The table lists the substitution energy and maximum gap near the Fermi level of 10 magnesium-doped crystals. All values were calculated with PBEsol in Quantum ESPRESSO 7.5.

| crystal | crystal structure | defect | substitution energy (eV) | max. gap near the Fermi level (eV) |
|---|---|---|---|---|
| Ag2O | Cmme | Mg-doped, +1.6% biaxial strain in the (110) plane, cell of 24 atoms | -2.95 | 0.240 |
| LiZnN | half-Heusler | Mg-doped, cell of 48 atoms | 1.29 | 0.539 |
| GaIn3P4 | Pmm2 | Mg-doped, +1.5% biaxial strain in the (001) plane, cell of 32 atoms | 0.10 | 0.772 |
| AlGa2In2P5 | R3m | Mg-doped, cell of 30 atoms | 0.14 | 0.823 |
| GaIn2P3 | I-4m2 | Mg-doped, −1% biaxial strain in the (001) plane, cell of 30 atoms | 0.48 | 0.939 |
| Sc3GaInN5 | Cm | Mg-doped, cell of 30 atoms | 3.36 | 1.226 |
| Ga3InO6 | R3 | Mg-doped, cell of 40 atoms | 0.25 | 2.329 |
| AlGaB2N4 | Cm | Mg-doped, cell of 32 atoms | 1.47 | 3.710 |
| ScAlO3 | R3c | Mg-doped, cell of 40 atoms | 3.47 | 4.729 |
| NaHF2 | I4/mcm | Mg-doped, cell of 32 atoms | 2.31 | 6.362 |

The substitution energy of Mg-doped ScAlO3 is 3.47 eV, the highest in the table. The substitution energy of Mg-doped Ag2O is -2.95 eV, the lowest. Crystals with a higher substitution energy mostly have a larger maximum gap near the Fermi level as well. There are exceptions. Compare Mg-doped LiZnN with Mg-doped AlGa2In2P5. The substitution energy is higher for Mg-doped LiZnN (1.29 eV) than for Mg-doped AlGa2In2P5 (0.14 eV). Still, the maximum gap near the Fermi level of Mg-doped LiZnN is smaller, at 0.539 eV against 0.823 eV. The defects are neutral. Their energies are for atoms exchanged with the pure elements.